Calculated values, SevenNet-l3i5 in SevenNet: elastic constant C33 and elastic constant C11 for 15 crystals that contain magnesium, one row per crystal. The mean atomic mass is not a result of the calculations. It follows from the formula.

```
crystal            C33 (GPa)  mean atomic mass (u)  C11 (GPa)
MgZnGeSnO6 (R3)          198                    38     278.73
Mg6WTeO12 (R-3)          184                    32     209.97
MgZnCd2O4 (P3m1)         177                    47     134.70
MgSnN2 (P3m1)            175                    43     189.72
Ba3MgP2O (P4/mmm)        104                    73      47.44
MgZn3Se4 (P3m1)           97                    67      76.54
MgZn2Se3 (P3m1)           92                    65      74.61
MgZn4Te2Se3 (R3m)         88                    78      77.28
Mg4AsCl5 (P-62m)          86                    35      49.39
Mg3Cd3SeS5 (P3m1)         82                    54      75.26
MgZnSe2 (R3m)             82                    62      73.78
MgHg2S3 (P3m1)            75                    87      72.91
MgCd3Se3S (R3m)           75                    79      72.46
MgPbTeSe (R3m)            59                   110      70.23
SrMg4Ti (P-6m2)           45                    39      53.44
```

Of all rows, MgZnGeSnO6 shows the highest elastic constant C33, at 198 GPa. The lowest elastic constant C33 belongs to SrMg4Ti, at 45 GPa. On the whole the elastic constant C33 goes up with the elastic constant C11, with some exceptions.

Mg3Cd3SeS5 and Ba3MgP2O do not fit the trend: elastic constant C11 75.26 GPa against 47.44 GPa, yet elastic constant C33 82 GPa against 104 GPa, so the elastic constant C33 of Mg3Cd3SeS5 is lower. Averaged over the 4 crystals that contain oxygen, the elastic constant C33 is 166 GPa. For the rest it is 87 GPa.